### Worked example: the elastic constant C12, minimum optical phonon frequency, Young's modulus and elastic constant C11 of crystals that contain carbon

The following table gives calculated values for the elastic constant C12, minimum optical phonon frequency, Young's modulus and elastic constant C11 of 6 crystals that contain carbon. The calculations were carried out in MACE with MACE-MPA-0.

| crystal | C12 (GPa) | min. optical phonon at Γ (cm⁻¹) | Young's modulus (GPa) | C11 (GPa) |
|---|---|---|---|---|
| TiAlWC (P6_3mc) | 159.40 | 69.3 | 303.1 | 373 |
| AlGaCO (R3m) | 128.09 | 132.9 | 138.8 | 264 |
| In2CS (R3m) | 32.08 | 49.6 | 38.6 | 88 |
| Ga4C (R-3m) | 25.05 | 20.1 | 43.2 | 52 |
| Hf4ZnPbC2 (P-6m2) | 102.34 | 44.4 | 190.4 | 258 |
| TiC (P6_3/mmc) | 173.81 | 270.2 | 242.3 | 260 |

Of the crystals in the table, TiAlWC has the highest elastic constant C11, 373 GPa, and Ga4C has the lowest, 52 GPa. There is a general tendency for the elastic constant C11 to be higher where the elastic constant C12 is higher. Not every crystal fits this picture. For TiC the elastic constant C12 is 173.81 GPa, which is higher than the 159.40 GPa of TiAlWC, but for TiAlWC the elastic constant C11 is 373 GPa, and that of TiC, 260 GPa, is lower.